The table lists 8 films with (110) faces that contain carbon together with their surface energy and work function. All values were calculated with PBEsol in the unnamed code.

| crystal | crystal structure | film | surface energy (J/m²) | work function (eV) |
|---|---|---|---|---|
| Hf3TiC4(110) | P4/mmm | 9.1 Å | 1.901 | 4.1 |
| TiVC2(110) | P4/mmm | 16.8 Å | 1.545 | 4.2 |
| Ti4CO(110) | I4_1md | 4.9 Å | 2.790 | 3.4 |
| ZrHf4C5(110) | C2/m | 6.2 Å | 3.811 | 3.6 |
| Hf6Al2CN(110) | C2/m | 12.7 Å | 2.522 | 3.4 |
| Hf6C5(110) | C2/m | 4.7 Å | 3.034 | 3.1 |
| TiTaC(110) | Imma | 6.5 Å | 2.358 | 4.0 |
| TiTaNb2C4(110) | P4mm | 4.4 Å | 1.952 | 3.5 |

For most crystals here, the work function and the surface energy change in opposite directions. A larger work function usually comes with a lower surface energy. Not every pair fits. Compare ZrHf4C5(110) (work function 3.6 eV, surface energy 3.811 J/m²) with Hf6Al2CN(110) (work function 3.4 eV, surface energy 2.522 J/m²). The work function is larger for ZrHf4C5(110), and yet the surface energy is higher. For the surface energy, the two ends of the range are ZrHf4C5(110) and TiVC2(110). ZrHf4C5(110) sits at the top with 3.811 J/m², and TiVC2(110) sits at the bottom with 1.545 J/m².